I calculated the elastic constant C12 and elastic constant C33 of 15 crystals of space group P3m1 with MACE-MPA-0, using MACE, and the values are collected in the table below. The mean atomic mass I list is simply worked out from the formula of each crystal.

| crystal | C12 (GPa) | C33 (GPa) | mean atomic mass (u) |
|---|---|---|---|
| MgZn2HgS4 | 45 | 110 | 60 |
| AlBAsN | 78 | 275 | 32 |
| BaAl2SiPb | 25 | 53 | 85 |
| Zr2HfCN2 | 149 | 437 | 67 |
| ZrTaNb4N6 | 256 | 727 | 61 |
| CoCuMo2 | 379 | 273 | 79 |
| HfWCN | 112 | 489 | 97 |
| Al2GaBN4 | 240 | 450 | 24 |
| YGa4InN6 | 69 | 238 | 47 |
| CaZnTeSe | 26 | 55 | 78 |
| InAuPdSn | 74 | 152 | 134 |
| MgHg3S4 | 43 | 78 | 94 |
| Al5GaP3N3 | 76 | 236 | 28 |
| Ta2Nb3CN4 | 263 | 694 | 71 |
| BaGaGeH | 24 | 54 | 70 |

As far as I can see, elastic constant C12 and elastic constant C33 tend to rise together here. One case that goes against this is CoCuMo2 and HfWCN: CoCuMo2 has the higher elastic constant C12 of the two (379 GPa against 112 GPa), yet its elastic constant C33 of 273 GPa is lower than the 489 GPa of HfWCN. CoCuMo2 comes out on top in elastic constant C12 at 379 GPa, while BaGaGeH sits at the bottom with 24 GPa. Whether all these crystals can be made is not something these calculations reveal, and some of them exist only on paper.